We calculated the maximum atomic spin moment and change in volume per atom of 11 point defects in crystals that contain nitrogen. The method was r2SCAN, and the program was the unnamed code.

```json
[
  {"crystal": "NbN", "crystal structure": "WC type", "defect": "Fe-doped, cell of 36 atoms", "max. spin moment of an atom (μB)": 3.0, "change in volume (%)": -0.793},
  {"crystal": "Mn3N2", "crystal structure": "I4/mmm", "defect": "Cu-doped, cell of 40 atoms", "max. spin moment of an atom (μB)": 3.5, "change in volume (%)": -0.360},
  {"crystal": "Ge3N4", "crystal structure": "P31c", "defect": "V-doped, cell of 28 atoms", "max. spin moment of an atom (μB)": 0.8, "change in volume (%)": 0.835},
  {"crystal": "Al2Ga3InN6", "crystal structure": "Cm", "defect": "25% Mn", "max. spin moment of an atom (μB)": 3.2, "change in volume (%)": 1.067},
  {"crystal": "Y2C3N6", "crystal structure": "C2/m", "defect": "Al-doped, cell of 33 atoms", "max. spin moment of an atom (μB)": 0.6, "change in volume (%)": 1.080},
  {"crystal": "CuCSN", "crystal structure": "R3m", "defect": "Al-doped, cell of 52 atoms", "max. spin moment of an atom (μB)": 0.5, "change in volume (%)": 1.183},
  {"crystal": "Sn3N4", "crystal structure": "P6_3/m", "defect": "C-doped, cell of 28 atoms", "max. spin moment of an atom (μB)": 0.5, "change in volume (%)": 1.331},
  {"crystal": "MgGa2SiN4", "crystal structure": "I-42m", "defect": "Cd-doped, cell of 40 atoms", "max. spin moment of an atom (μB)": 0.1, "change in volume (%)": 1.941},
  {"crystal": "AlN", "crystal structure": "zinc blende", "defect": "Sb-doped, cell of 54 atoms", "max. spin moment of an atom (μB)": 0.0, "change in volume (%)": 2.630},
  {"crystal": "Mg2PN3", "crystal structure": "Cmc2_1", "defect": "Sb-doped, cell of 48 atoms", "max. spin moment of an atom (μB)": 0.2, "change in volume (%)": 2.822},
  {"crystal": "AlBN2", "crystal structure": "P3m1", "defect": "25% Si", "max. spin moment of an atom (μB)": 0.1, "change in volume (%)": 5.859}
]
```

Of all crystals listed, Cu-doped Mn3N2 has the largest maximum atomic spin moment (3.5 μB). Sb-doped AlN has the smallest maximum atomic spin moment (0.0 μB). In this table, the maximum atomic spin moment mostly falls as the change in volume per atom rises. A few crystals may depart from this. Sb-doped Mg2PN3 and Cd-doped MgGa2SiN4 run against this trend. Sb-doped Mg2PN3 has the larger change in volume per atom (2.822 % against 1.941 %). Yet its maximum atomic spin moment is larger, at 0.2 μB against 0.1 μB. Al2Ga3InN6 with 25% Mn and Al-doped Y2C3N6 have nearly the same change in volume per atom, at 1.067 % and 1.080 %. Their maximum atomic spin moments differ clearly, at 3.2 μB and 0.6 μB.